Calculated electron affinity and band gap for 11 films with (001) faces follow. Method: revPBE, program: GPAW. These calculations start from structures relaxed with PBEsol.

| crystal | crystal structure | film | electron affinity (eV) | band gap (eV) |
|---|---|---|---|---|
| Ba2SnO4(001) | I4/mmm | 19.9 Å | 1.1 | 2.47 |
| AlN(001) | – | 10 Å, Al at the surface | 1.3 | 3.31 |
| Sc2Al3N5(001) | – | 10 Å, Sc at the surface | 1.8 | 0.47 |
| PbS(001) | rock salt | 5.9 Å | 2.6 | 1.66 |
| ZrSO(001) | P2_13 | 11.4 Å | 2.6 | 1.99 |
| SnTe(001) | rock salt | 6.3 Å | 3.1 | 0.62 |
| ZrO2(001) | P2_1/c | 10.4 Å | 3.2 | 3.65 |
| SiGeN2O(001) | P2_1 | 9.6 Å | 3.4 | 2.76 |
| YNbO4(001) | P2/c | 13.1 Å | 3.7 | 3.40 |
| Si(001) | C2/m | 20.4 Å, H-capped | 4.0 | 0.64 |
| Cd2As3I(001) | C2/c | 7.8 Å | 4.2 | 0.38 |

In this set, electron affinity does not follow band gap in any clear way. Averaged over the 5 crystals that contain oxygen, band gap is 2.85 eV. Over the remaining crystals it is 1.18 eV. At the top of the band gap range is ZrO2(001) with 3.65 eV. At the bottom is Cd2As3I(001) with 0.38 eV.